Here we look at 14 sheets that contain selenium. Their mean nearest-neighbour distance, energy above the bulk, density of states near the Fermi level and band gap were calculated with r2SCAN+D3(BJ) in VASP and are given in the table.

```
crystal             form  mean nearest-neighbour distance (Å)  energy above the bulk (J/m²)  DOS within 0.2 eV of the Fermi level (states/eV per atom)  band gap (eV)
Zn3SiSe         3 layers                                2.435                         0.418                                                        0.2           0.00
TiSnTe2Se2      2 layers                                2.664                         0.331                                                        0.2           0.00
TiSe2           4 layers                                2.547                         0.433                                                        0.2           0.00
ReMoSeS3    single layer                                2.404                         0.478                                                        0.5           0.00
ZrSnSe4     single layer                                2.690                         0.315                                                        0.1           0.00
CuSe            3 layers                                2.410                         0.661                                                        0.7           0.00
NbSnSe4     single layer                                2.627                         0.364                                                        0.4           0.00
GeTeSe      single layer                                2.648                         0.343                                                        0.4           0.00
NbBSe           2 layers                                2.295                         0.478                                                        0.2           0.00
TaSeS       single layer                                2.511                         0.437                                                        0.8           0.00
ZrHfTe2Se2  single layer                                2.742                         0.337                                                        0.1           0.00
Nb2PdSe3S3      2 layers                                2.440                         0.457                                                        0.2           0.00
NbWSe4      single layer                                2.545                         0.473                                                        0.5           0.00
HfWSe4      single layer                                2.575                         0.420                                                        0.5           0.00
```

The highest energy above the bulk belongs to CuSe (0.661 J/m²). The lowest energy above the bulk belongs to ZrSnSe4 (0.315 J/m²). As a rule of thumb for this table, the energy above the bulk is lower in crystals whose mean nearest-neighbour distance is larger. The tendency does not hold everywhere. Compare NbWSe4 and Zn3SiSe: the mean nearest-neighbour distance is 2.545 Å for NbWSe4 and 2.435 Å for Zn3SiSe, while the energy above the bulk is 0.473 J/m² for NbWSe4 and 0.418 J/m² for Zn3SiSe, so the energy above the bulk of NbWSe4 is higher.